The following table holds calculated values. It gives the densities of states near the Fermi level for 13 crystals that contain hafnium. The calculations used SCAN in VASP 6.6.1. All structures had already been relaxed with r2SCAN. This is a different method from the one used for the values. The mean atomic mass is not a result of the calculations. It follows from the formula of each crystal.

| crystal | structure | DOS within 0.2 eV of the Fermi level (states/eV per atom) | mean atomic mass (u) |
|---|---|---|---|
| HfGaNi | P-62m | 0.281 | 102.3 |
| HfTa2MoC4 | R3m | 0.310 | 85.5 |
| ZrHf2TiN4 | C2/m | 0.361 | 69.0 |
| HfNi2PtSi4 | Pm | 0.387 | 75.4 |
| HfNiGe2 | Pmn2_1 | 0.393 | 95.6 |
| HfTi3N4 | Cmmm | 0.404 | 47.3 |
| HfVCN | R3m | 0.439 | 63.9 |
| ZrHfMoN3 | I4mm | 0.445 | 67.9 |
| Hf2V2Si3Ge | Pm | 0.493 | 77.0 |
| HfCoRuSi2 | Cmme | 0.534 | 78.9 |
| HfNbSiC | R3m | 0.698 | 77.9 |
| HfTiSi | P4/nmm | 0.781 | 84.8 |
| HfTa2 | cubic Laves | 2.101 | 180.1 |

The density of states near the Fermi level does not follow the mean atomic mass in any clear way here. The density of states near the Fermi level ranges from 0.281 states/eV per atom for HfGaNi to 2.101 states/eV per atom for HfTa2.

A calculated result does not prove that a crystal can be made. Some of these crystals exist only on paper.